Crystals of three elements and their calculated bulk modulus and volume per atom

The table below gives the bulk modulus and volume per atom of 17 crystals of three elements, as calculated with EAM in LAMMPS.

```
crystal,structure,bulk modulus (GPa),volume per atom (Å³)
NiCu2Ag,P2/m,114.3,13.3
Co2Cu2Ag,R-3m,128.9,12.9
Ti3Cu4W,I4mm,129.7,14.7
Co2CuAg,P4mm,134.9,13.1
CoNi3Cu4,R3m,141.2,11.4
CoCu2Pt,R3m,144.2,12.3
Fe2CoNi2,R3m,152.1,11.2
Co5Ni4Ag,P3m1,154.9,11.7
FeCo2Ni,I-4m2,161.1,11.2
FeCoPd,I4mm,165.3,12.6
Fe5Co2Pd3,P4/mmm,167.0,12.6
FeCo2Pd,Pmmm,167.3,12.3
Pd5Pt3Mo4,C2,170.3,15.5
Fe3CoPt2,P3m1,173.4,12.5
Fe3Co2Pd5,C2/m,183.8,13.3
FeNi6Pt,R-3m,188.1,11.2
FeCo3Pt2,P3m1,198.1,12.5
```

For the crystals listed, knowledge of the bulk modulus gives little indication of the volume per atom. Of the crystals in the table, FeCo3Pt2 has the highest bulk modulus, at 198.1 GPa, and NiCu2Ag the lowest, at 114.3 GPa.

Taking separately the 6 crystals that contain copper, one obtains a mean bulk modulus of 132.2 GPa. The remaining crystals give 171.0 GPa. FeCo2Pd and Pd5Pt3Mo4 have nearly the same bulk modulus (167.3 GPa and 170.3 GPa) but clearly different values of volume per atom (12.3 Å³ and 15.5 Å³).